Computed ionisation energy, minimum direct gap and in-plane Young's modulus of single layers that contain chlorine

The table lists the ionisation energy, minimum direct gap and in-plane Young's modulus of 9 single layers that contain chlorine, which we calculate with PBE in Quantum ESPRESSO 7.5.

| crystal | ionisation energy (eV) | minimum direct gap (eV) | in-plane Young's modulus (N/m) |
|---|---|---|---|
| InCl | 5.2 | 2.8 | 11.08 |
| HfNCl | 6.7 | 2.5 | 126.47 |
| SnCl2 | 6.8 | 3.2 | 16.04 |
| PbCl2 | 7.4 | 3.7 | 16.13 |
| CdSiCl6 | 7.6 | 3.8 | 16.43 |
| LiAlCl4 | 7.6 | 4.7 | 28.67 |
| CdSnCl6 | 8.0 | 3.0 | 14.32 |
| CdCl2 | 8.0 | 3.9 | 24.08 |
| MgCl2 | 8.3 | 6.0 | 36.14 |

The ionisation energy reaches its maximum for MgCl2 (8.3 eV) and its minimum for InCl (5.2 eV). Crystals with a larger minimum direct gap mostly have a higher ionisation energy as well. One exception involves PbCl2 and CdSnCl6. The minimum direct gap of PbCl2 is larger (3.7 eV against 3.0 eV), but its ionisation energy is lower (7.4 eV against 8.0 eV).